# Computed density of states near the Fermi level and work function for films with (001) faces that contain silicon

The following table gives the density of states near the Fermi level and work function for 7 films with (001) faces that contain silicon. Every entry is the result of an r2SCAN calculation performed with VASP. The crystal structures used here had previously been relaxed with PBEsol.

| crystal | crystal structure | film | DOS within 0.2 eV of the Fermi level (states/eV per atom) | work function (eV) |
|---|---|---|---|---|
| SiP2(001) | Pa-3 | 5.7 Å | 0.1 | 4.72 |
| NiSi(001) | Pmmn | 18.7 Å | 0.3 | 4.63 |
| TiSi2(001) | – | 7 Å, Si at the surface | 0.4 | 4.50 |
| Zr2Hf3Si10(001) | – | 9 Å, Zr at the surface | 0.3 | 4.32 |
| ZrSi2(001) | Cmcm | 11.0 Å | 0.3 | 4.30 |
| TiSi(001) | Pnma | 14.9 Å | 0.6 | 4.11 |
| Ti2Si3Ge(001) | P2/c | 4.3 Å | 0.7 | 3.90 |

No crystal in the table exceeds Ti2Si3Ge(001) in density of states near the Fermi level (0.7 states/eV per atom), and none falls below SiP2(001) (0.1 states/eV per atom). I find that density of states near the Fermi level and work function tend to move in opposite directions: where the density of states near the Fermi level is higher, the work function is usually smaller. Consider TiSi2(001) and ZrSi2(001). The density of states near the Fermi level is 0.4 states/eV per atom for TiSi2(001) and 0.3 states/eV per atom for ZrSi2(001), so TiSi2(001) has the higher density of states near the Fermi level. Its work function, however, is larger: 4.50 eV, as against 4.30 eV.